## Results for crystals of space group C2/m: density and volume per atom

Calculated with GFN1-xTB in tblite, the density and volume per atom of 11 crystals of space group C2/m are collected in the table below. The mean atomic mass is not a calculated result but follows from the formula.

| crystal | mean atomic mass (u) | density (g/cm³) | volume per atom (Å³) |
|---|---|---|---|
| LiAg3I4 | 104.8 | 6.19 | 28.104 |
| Ge2Sn | 88.0 | 5.48 | 26.650 |
| WSeS | 98.3 | 9.11 | 17.909 |
| WMoS4 | 68.0 | 6.52 | 17.323 |
| NbW6 | 170.8 | 16.92 | 16.771 |
| TaW7 | 183.5 | 18.25 | 16.692 |
| Ga2O3 | 37.5 | 5.57 | 11.182 |
| Ti4VCrC4 | 34.2 | 5.44 | 10.454 |
| Ti5VC6 | 30.2 | 5.31 | 9.444 |
| Ti7C2N5 | 30.7 | 5.41 | 9.412 |
| Ti5MoN6 | 34.9 | 6.38 | 9.092 |

Where the volume per atom is larger, the mean atomic mass is usually higher too. Compare Ge2Sn with TaW7: the volume per atom is 26.650 Å³ against 16.692 Å³, while the mean atomic mass is 88.0 u against 183.5 u, so Ge2Sn has the lower mean atomic mass despite the larger volume per atom.